Using GPAW 26.7.0 with PBEsol, we calculated the band gap and effective electron mass of 6 crystals that contain oxygen, and the results are collected in the table. Prior to these calculations, PBE was used to relax the structures. Values of mean atomic mass follow from the formula alone.

```
crystal             band gap (eV)  mean atomic mass (u)  electron mass (mₑ)
LaYTa2O8 (P1)                2.87                  59.8               1.222
ZnBe3O4 (Amm2)               3.43                  19.6               0.454
MgZnIn4O8 (F-43m)            1.39                  48.4               0.195
MgSiO3 (C2/c)                4.46                  20.1               0.423
Sr2HfPbO6 (P4/mmm)           0.57                  65.7               0.202
SnO2 (C222_1)                2.02                  50.2               0.489
```

Mean atomic mass and band gap tend to move in opposite directions here: where the mean atomic mass is higher, the band gap is usually smaller. For LaYTa2O8 (mean atomic mass 59.8 u, band gap 2.87 eV) and MgZnIn4O8 (mean atomic mass 48.4 u, band gap 1.39 eV), the tendency fails: the higher mean atomic mass belongs to LaYTa2O8, yet its band gap is larger.